### Calculated Debye temperature, maximum zone-centre phonon frequency without LO shift and minimum direct gap for crystals that contain silver

Below are the calculated Debye temperature, maximum zone-centre phonon frequency without LO shift and minimum direct gap of 9 crystals that contain silver. The calculations used PBE as implemented in VASP.

| crystal | structure | elastic Debye temperature (K) | max. phonon at Γ, no LO shift (cm⁻¹) | minimum direct gap (eV) |
|---|---|---|---|---|
| KAgSnF6 | F-43m | 187.46 | 517 | 1.67 |
| Ag2ClF | P4/mmm | 126.66 | 237 | 2.18 |
| CuAgBr2 | P3m1 | 129.66 | 156 | 0.39 |
| Cu3AgSO | R3m | 159.04 | 533 | 1.07 |
| LiAgCl2 | P4/mmm | 208.65 | 193 | 3.51 |
| KAgGeF6 | F-43m | 213.75 | 558 | 2.22 |
| LiAgH2 | Pmn2_1 | 333.35 | 1228 | 2.03 |
| AgPO3 | Fd-3m | 567.75 | 779 | 0.42 |
| Ag2BrCl | P4/mmm | 137.00 | 141 | 2.71 |

In most pairs of crystals, the one with the higher Debye temperature also has the higher maximum zone-centre phonon frequency without LO shift. A departure from this pattern is seen for LiAgCl2 and Cu3AgSO. Their Debye temperatures are 208.65 K and 159.04 K, so LiAgCl2 has the higher Debye temperature, but the maximum zone-centre phonon frequencies without LO shift are 193 cm⁻¹ and 533 cm⁻¹, so the maximum zone-centre phonon frequency without LO shift of LiAgCl2 is lower. The maximum zone-centre phonon frequency without LO shift ranges from 141 cm⁻¹ for Ag2BrCl to 1228 cm⁻¹ for LiAgH2. The 3 crystals that contain chlorine have a mean maximum zone-centre phonon frequency without LO shift of 190 cm⁻¹, compared with 628 cm⁻¹ for the others.

Calculations of this kind do not show whether all of these crystals can be made, and some of them exist only on paper.